## Lattice parameter a and band gap of crystals with the cubic perovskite structure

We calculated the lattice parameter a and band gap of 6 crystals with the cubic perovskite structure with LAK, using VASP, and the results are collected in the table.

```
crystal	a (Å)	band gap (eV)
BaZrO3	4.24	3.79
SrZrO3	4.18	3.98
CaZrO3	4.14	4.00
NdRuO3	4.00	0.00
AlInO3	3.69	0.00
AlGaO3	3.65	0.00
```

With one element exchanged for its heavier group partner each time, the band gap goes down throughout: CaZrO3 4.00 eV, SrZrO3 3.98 eV, BaZrO3 3.79 eV. If we compare the band gap with the lattice parameter a, we find that the two rise together for the most part. CaZrO3 does not fit this tendency: its band gap is larger than that of BaZrO3 (4.00 eV against 3.79 eV), yet its lattice parameter a is smaller (4.14 Å against 4.24 Å).